Using GPAW with PW91, the ionisation energy and band gap were calculated for 9 films that contain phosphorus, and the results are gathered in the table. Before these calculations, all structures were relaxed with PBE.

```
crystal	crystal structure	film	ionisation energy (eV)	band gap (eV)
Ga5InAs3P3(10-10)	P31m	6.0 Å	5.53	1.00
Al3Ga2As2P3(100)	Imm2	4.0 Å	5.76	2.06
Al2GaB3P3N3(10-10)	P31m	4.8 Å	5.47	1.49
GaAlP2(11-20)	P3m1	3.9 Å	5.77	2.11
Ga2AsP(110)	Pmc2_1	3.4 Å	5.51	2.00
Ga2PN(11-20)	P3m1	5.3 Å	5.44	0.98
AlIn2AsP2(11-20)	P3m1	4.2 Å	5.45	1.93
Ga5AsP4(100)	Imm2	7.9 Å	5.35	1.28
GaInAsP(010)	Cm	10.3 Å	5.00	1.02
```

Looking down the table, the crystals with a larger band gap mostly show a higher ionisation energy as well. AlIn2AsP2(11-20) does not fit this tendency: its band gap is larger than that of Ga5InAs3P3(10-10) (1.93 eV against 1.00 eV), yet its ionisation energy is lower (5.45 eV against 5.53 eV).

We see a further exception when comparing GaInAsP(010) with Ga2PN(11-20). The band gap is larger for GaInAsP(010) than for Ga2PN(11-20) (1.02 eV and 0.98 eV), whereas the ionisation energy of GaInAsP(010), 5.00 eV, is lower than the 5.44 eV of Ga2PN(11-20). The mean band gap is 1.90 eV among the 4 crystals that contain aluminium and 1.26 eV among the rest. Of all entries, GaAlP2(11-20) shows the largest band gap, 2.11 eV, and Ga2PN(11-20) the smallest, 0.98 eV.